Let's start with the table. It holds the maximum shift of a host atom and density of states near the Fermi level of 10 point defects in crystals that contain ruthenium, all computed with PBEsol in the unnamed code.

```
crystal     crystal structure                               defect  max. shift of a host atom (Å)  DOS within 0.4 eV of the Fermi level (states/eV per atom)
CoRuMo2                P4/mmm  Ru-on-Co antisite, cell of 32 atoms                          0.035                                                       0.92
RuWN                   P4/nmm          W vacancy, cell of 23 atoms                          0.827                                                       0.52
Al3Rh2Ru               P4/mmm     B interstitial, cell of 25 atoms                          0.480                                                       0.25
Sc3AuRu2               P4/mmm  Au-on-Ru antisite, cell of 24 atoms                          0.063                                                       0.46
V15Ru                   Pm-3m     C interstitial, cell of 33 atoms                          0.439                                                       1.24
ZrRu                CsCl type  Zr-on-Ru antisite, cell of 32 atoms                          0.052                                                       0.50
ZnPdRuPb                 P4mm  Pd-on-Zn antisite, cell of 32 atoms                          0.165                                                       0.54
RuB2                     Pmmn          B vacancy, cell of 23 atoms                          0.098                                                       0.21
Al3Ru4Mo               I4/mmm  Ru-on-Mo antisite, cell of 32 atoms                          0.012                                                       0.59
NiPd2RuGe2              P-4m2         Ge vacancy, cell of 23 atoms                          0.469                                                       0.71
```

Knowing the density of states near the Fermi level of a crystal here doesn't let you guess its maximum shift of a host atom. There is no clear pattern between them. The density of states near the Fermi level spans from 0.21 states/eV per atom for the B vacancy in RuB2 up to 1.24 states/eV per atom for the C interstitial in V15Ru.